The table below lists the maximum atomic spin moment and formation energy of 8 crystals that contain lithium, calculated with PBE+U in VASP. The mean atomic mass is not a product of the calculations. It is fixed by the chemical formula.

| crystal | structure | max. spin moment of an atom (μB) | mean atomic mass (u) | formation energy (eV/atom) |
|---|---|---|---|---|
| LiVNiO4 | Imma | 1.77 | 25.8 | -2.12 |
| Li3V2FeO6 | P-1 | 4.26 | 22.9 | -2.32 |
| LiAl10FeO17 | R3m | 4.27 | 20.8 | -3.19 |
| LiVHgF6 | P-31c | 1.88 | 41.4 | -2.73 |
| LiV2AgF8 | Cmcm | 1.92 | 30.7 | -2.74 |
| Li4CoRuO6 | C2 | 1.90 | 23.6 | -1.91 |
| Li4NiF7 | Pmn2_1 | 2.36 | 18.3 | -2.77 |
| NaLi5Mn3F18 | C2 | 2.97 | 20.9 | -2.88 |

- The maximum atomic spin moment ranges from 1.77 μB for LiVNiO4 to 4.27 μB for LiAl10FeO17.
- In most cases, a crystal with a higher mean atomic mass has a smaller maximum atomic spin moment.
- The tendency does not hold for Li3V2FeO6 and Li4NiF7. Although the mean atomic mass of Li3V2FeO6 is higher (22.9 u, compared with 18.3 u), its maximum atomic spin moment of 4.26 μB is larger than the 2.36 μB of Li4NiF7.